The maximum zone-centre phonon frequency without LO shift, minimum optical phonon frequency and volume per atom of 9 crystals that contain germanium were calculated with PBEsol. The program was GPAW. The results are in the table.

| crystal | structure | max. phonon at Γ, no LO shift (cm⁻¹) | min. optical phonon at Γ (cm⁻¹) | volume per atom (Å³) |
|---|---|---|---|---|
| Ba4GeBr4 | P-43m | 129.0 | 35.23 | 45.834 |
| ZrPtGe | half-Heusler | 213.0 | 178.70 | 19.179 |
| WGe | WC type | 286.8 | 219.42 | 15.635 |
| Li2CdGe | Heusler | 339.5 | 91.93 | 16.058 |
| Si7Ge | Pm | 497.6 | 75.94 | 20.419 |
| Si3Ge | C2/m | 499.4 | 87.75 | 20.761 |
| Ge7C | P3m1 | 613.6 | 48.20 | 20.138 |
| ZrGeO4 | I-4m2 | 714.8 | 159.15 | 12.408 |
| BaGeO3 | Amm2 | 721.1 | 100.54 | 13.833 |

Crystals with a higher minimum optical phonon frequency mostly have a smaller volume per atom. ZrPtGe has a higher minimum optical phonon frequency than BaGeO3 (178.70 cm⁻¹ against 100.54 cm⁻¹). Yet its volume per atom is larger: 19.179 Å³ against 13.833 Å³.